## Table of band gaps for crystals that contain hydrogen

For 6 crystals that contain hydrogen, we calculated the band gaps with r2SCAN, using VASP 6.6.1, and gathered the results in the table. Before these calculations, the structures had been relaxed with rev-vdW-DF2. Mean atomic masses need no calculations of this kind, since the formula fixes them.

\begin{tabular}{lrrr}
\hline
crystal & structure & band gap (eV) & mean atomic mass (u) \\
\hline
InAuH4 & Cmmm & 0.000 & 52.64 \\
Sn2H2O & C2/m & 0.591 & 51.09 \\
AlAuH4 & Cmmm & 0.000 & 38.00 \\
Si3H & P-3m1 & 1.084 & 21.32 \\
ZrH4 & Cmcm & 1.845 & 19.05 \\
LiH2NO3 & P2\_1/c & 3.154 & 10.14 \\
\hline
\end{tabular}

The band gap generally moves against the mean atomic mass. Crystals with a higher mean atomic mass mostly show a smaller band gap, even if not all of them do. Compare Sn2H2O with AlAuH4. Sn2H2O has a higher mean atomic mass, 51.09 u against 38.00 u, and still its band gap, at 0.591 eV, is larger than that of AlAuH4, at 0.000 eV.